Using FLEUR MaX-R8.1, we computed the minimum direct gaps of 8 crystals that contain magnesium at the WC level. The results are listed in the table. Structural relaxation had been carried out separately with PBE+D3(BJ) before the properties were computed. The column for the mean atomic mass contains values derived from the chemical formulae, not from the calculations.

| crystal | minimum direct gap (eV) | mean atomic mass (u) |
|---|---|---|
| MgF2 (CdI2 type) | 6.77 | 21 |
| MgCl2 (CdI2 type) | 5.42 | 32 |
| Mg2ZnCl6 (C2/m) | 4.66 | 36 |
| MgZnCl4 (C2/m) | 4.41 | 39 |
| MgBr2 (CdI2 type) | 4.26 | 61 |
| MgIBr (P3m1) | 3.13 | 77 |
| MgI2 (CdI2 type) | 3.65 | 93 |
| MgHgI4 (P2_1/m) | 1.51 | 122 |

In general, the minimum direct gap decreases as the mean atomic mass increases, so that a higher mean atomic mass mostly goes with a smaller minimum direct gap. For MgI2 and MgIBr the trend is reversed: MgI2 has the higher mean atomic mass of the two (93 u against 77 u), while its minimum direct gap is larger (3.65 eV against 3.13 eV).